Results: electron affinity, minimum direct gap and ionisation energy of films that contain cadmium

This section reports the electron affinity, minimum direct gap and ionisation energy of 13 films that contain cadmium. The values were calculated with GPAW, using PBE0@PBE. These calculations start from structures relaxed with a different method, PBE.

```
crystal          crystal structure    film  electron affinity (eV)  minimum direct gap (eV)  ionisation energy (eV)
CdF2(111)                 fluorite  12.7 Å                     4.5                     6.14                  10.397
CdZnS2(11-20)                  R3m   8.0 Å                     3.5                     3.67                   7.175
ZnCdSeS(11-20)                P3m1   8.2 Å                     3.5                     3.52                   7.072
CdPbSeS(11-20)                 R3m  10.6 Å                     3.1                     3.20                   6.149
BeCdTeSe(11-20)               P3m1  10.4 Å                     3.3                     3.09                   6.390
CdSn2O3(100)                  C2/m   9.1 Å                     2.4                     3.08                   5.422
Mg3CdO4(010)                  C2/m   7.7 Å                     3.2                     2.99                   6.187
Cd2TeS(11-20)                  R3m   6.7 Å                     3.5                     2.91                   6.435
Zn2CdSe3(010)                 Imm2  18.7 Å                     4.0                     2.69                   6.714
CdHgS2(11-20)                  R3m   8.4 Å                     4.2                     2.62                   6.807
CdTe(110)              zinc blende  11.7 Å                     3.5                     2.57                   6.105
ZrCdSeC(11-20)                P3m1   8.0 Å                     3.1                     2.48                   5.268
Zn2CdO3(010)                  Imm2  20.4 Å                     5.5                     2.29                   7.786
```

A broad positive relation between electron affinity and ionisation energy is observed: a larger electron affinity mostly goes with a higher ionisation energy. Compare Zn2CdSe3(010) and CdZnS2(11-20): the electron affinity is larger for Zn2CdSe3(010) (4.0 eV against 3.5 eV), whereas the ionisation energy of Zn2CdSe3(010) is lower (6.714 eV against 7.175 eV). This does not follow the tendency.

The smallest electron affinity was calculated for CdSn2O3(100), 2.4 eV, whereas Zn2CdO3(010) reaches the largest electron affinity in the set, 5.5 eV. Separating the 4 crystals that contain zinc from the others gives mean electron affinities of 4.1 eV and 3.4 eV, respectively.